For this numerical experiment the net spin moment per atom and formation energy of 17 crystals of space group P2/m were calculated with PBE, using VASP 6.6.1, and the results are collected in the following table. The column giving the mean atomic mass is determined by the formula of each crystal rather than by the calculations.

| crystal | net moment per atom (μB) | mean atomic mass (u) | formation energy (eV/atom) |
|---|---|---|---|
| In9Ni2Cu9 | 0.00 | 86 | -0.040 |
| Zn4Fe2Hg | 0.00 | 82 | 0.137 |
| Mn5Ir7B3 | 0.00 | 110 | -0.250 |
| Fe5Ru7B3 | 0.00 | 68 | -0.030 |
| V2FeNiSb8 | 0.00 | 99 | -0.027 |
| LuMnPb4 | 0.00 | 176 | 0.059 |
| Mg5CuO6 | 0.08 | 23 | -2.322 |
| Hf2TiVO8 | 0.08 | 49 | -3.064 |
| La2Cd3FeCu6 | 0.20 | 88 | -0.096 |
| Mn3FeP8 | 0.25 | 39 | -0.475 |
| ZrHfMo2O8 | 0.33 | 49 | -2.537 |
| FeCoSn2 | 0.39 | 88 | -0.025 |
| Na4MnNiCl8 | 0.50 | 35 | -1.407 |
| NbMo3O8 | 0.57 | 42 | -1.971 |
| Cr2CuS4 | 0.72 | 42 | -0.529 |
| Mn2ZnCoF8 | 1.08 | 32 | -2.185 |
| Fe7Co | 2.30 | 56 | -0.011 |

The formation energy of Zn4Fe2Hg, 0.137 eV/atom, is the highest in the set, whereas that of Hf2TiVO8, -3.064 eV/atom, is the lowest. As a rule, though not without exceptions, the crystals with a higher mean atomic mass are also those with a higher formation energy.

An exception to the trend appears when Mn5Ir7B3 is compared with Fe7Co. The mean atomic mass of Mn5Ir7B3, 110 u, is higher than that of Fe7Co, 56 u, and still its formation energy is lower, -0.250 eV/atom against -0.011 eV/atom. The 4 crystals that contain oxygen have a mean formation energy of -2.474 eV/atom, while the remaining crystals average -0.375 eV/atom.